**Tabulated mean nearest-neighbour distance, shear modulus and lattice parameter c of crystals of space group Cc that contain tellurium**

The following table contains calculated values of the mean nearest-neighbour distance, shear modulus and lattice parameter c for 9 crystals of space group Cc that contain tellurium. The calculations were performed in UPET with PET-OMAD-S.

```
crystal,mean nearest-neighbour distance (Å),shear modulus (GPa),c (Å)
Ag2HgSnTe3S,2.599,12.50,8.83
MgAg2SnTe3S,2.580,12.83,8.79
CdAg2SnTe3S,2.597,13.22,8.82
Zn3CdHgTe5,2.668,18.21,7.66
Ga2TeSeS,2.385,18.30,7.13
AlGaTeS2,2.339,19.83,7.06
ZnBeCdTe3,2.530,21.79,7.42
GaCuTeSe,2.439,24.50,7.03
Zn4Te3S,2.477,24.56,8.00
```

In general, crystals with a higher shear modulus have a smaller lattice parameter c, although the relation is not strict. This does not hold for Zn4Te3S and Ga2TeSeS. The shear modulus is 24.56 GPa for Zn4Te3S and 18.30 GPa for Ga2TeSeS, whereas the lattice parameter c is 8.00 Å for Zn4Te3S and 7.13 Å for Ga2TeSeS, so that the lattice parameter c of Zn4Te3S is larger.